### Crystals that contain potassium: density and volume per atom

This table holds calculated values of the density and volume per atom for 10 crystals that contain potassium. The calculations were done in UPET 0.3.1 at the PET-MAD-S 1.6+D3(BJ) level. Unlike the other columns, the mean atomic mass needs no calculation of the crystal. The formula fixes it.

| crystal | mean atomic mass (u) | density (g/cm³) | volume per atom (Å³) |
|---|---|---|---|
| K2NbSbO6 (P4/mmm) | 39 | 5.15 | 12.539 |
| KBrO3 (R3m) | 33 | 3.35 | 16.566 |
| RbKAu2O4 (Amm2) | 73 | 6.06 | 19.965 |
| KBiS2 (R-3m) | 78 | 4.83 | 26.815 |
| KYI2F2 (R3m) | 70 | 4.33 | 26.817 |
| KSbS2 (C2/c) | 56 | 3.27 | 28.561 |
| K5LiS3 (P-62m) | 33 | 1.82 | 30.350 |
| RbK2Cl3 (I4/mmm) | 45 | 2.33 | 32.027 |
| KLaBr3Cl (R3m) | 76 | 3.76 | 33.358 |
| K5AuSbP (P6_3mc) | 68 | 3.24 | 34.908 |

Crystals with a higher density mostly have a smaller volume per atom, although this is a tendency rather than a strict rule. Not every pair follows this. Although KBiS2 has a higher density than KBrO3 (4.83 g/cm³ against 3.35 g/cm³), its volume per atom is larger (26.815 Å³ against 16.566 Å³). The higher density of KBiS2 comes entirely from the mass of its atoms. Their mean atomic mass is 78 u, whereas for KBrO3 it is 33 u, and this difference is large enough to offset the larger volume per atom of KBiS2.